## Calculated surface energy, mean nearest-neighbour distance and work function for films with (001) faces that contain germanium

Below are surface energy, mean nearest-neighbour distance and work function for 7 films with (001) faces that contain germanium. All values come from LDA calculations run in GPAW.

```
crystal	crystal structure	film	surface energy (J/m²)	mean nearest-neighbour distance (Å)	work function (eV)
Co2SiGe(001)	P2_1	13.4 Å	2.371	2.2740	4.808
RuGe(001)	P2_13	4.8 Å	1.622	2.3716	4.902
PtGe(001)	Pnma	6.0 Å	1.394	2.4803	4.872
TiSiGe(001)	C2/c	10.7 Å	2.016	2.5277	4.124
WSiGe(001)	Cmcm	11.5 Å	2.303	2.5425	4.610
W3Si4Ge2(001)	C2/m	13.7 Å	2.275	2.5426	4.590
HfGe2(001)	Cmcm	5.6 Å	1.637	2.6144	4.506
```

The work function ranges from 4.124 eV for TiSiGe(001) to 4.902 eV for RuGe(001). Crystals with larger work functions mostly have smaller mean nearest-neighbour distances. W3Si4Ge2(001) and TiSiGe(001) go against this. W3Si4Ge2(001) has the larger work function (4.590 eV against 4.124 eV), yet its mean nearest-neighbour distance, 2.5426 Å, is larger than that of TiSiGe(001), 2.5277 Å. Splitting the table by whether the crystals contain silicon gives a mean work function of 4.533 eV for those 4 and 4.760 eV for the others.